**Band gap, formation energy, Young's modulus and volume per atom for a set of crystals that contain tellurium**

This table lists the band gap, formation energy, Young's modulus and volume per atom of 10 crystals that contain tellurium, which I calculated with rVV10 in the unnamed code.

```
crystal   structure  band gap (eV)  formation energy (eV/atom)  Young's modulus (GPa)  volume per atom (Å³)
Pt3TeSe5         R3            0.0                      -0.345                     75                  22.6
Zr4Te7Se       P3m1            0.0                      -0.783                     35                  31.1
Ti3TeS5          Cm            0.0                      -1.175                     50                  21.2
As3PTe6          Pm            0.0                       0.045                     47                  29.6
SbAsTe3        C2/m            0.0                      -0.044                     52                  32.0
ReWTeS3      P2_1/m            0.0                      -0.442                     68                  20.6
Hf3TiTe8       R-3m            0.0                      -0.709                     33                  31.4
W2Te3Se       P-6m2            0.3                      -0.071                     73                  25.2
ZnPbTe2      P6_3mc            0.4                      -0.314                     31                  34.3
GeTe           Pnma            0.6                      -0.105                     53                  29.1
```

Most crystals with a higher Young's modulus come out with a smaller volume per atom. Against this tendency, the volume per atom of Pt3TeSe5 (22.6 Å³) is larger than that of ReWTeS3 (20.6 Å³), although Pt3TeSe5 has a higher Young's modulus (75 GPa against 68 GPa). Of all the crystals here, Pt3TeSe5 has the highest Young's modulus (75 GPa) and ZnPbTe2 the lowest Young's modulus (31 GPa).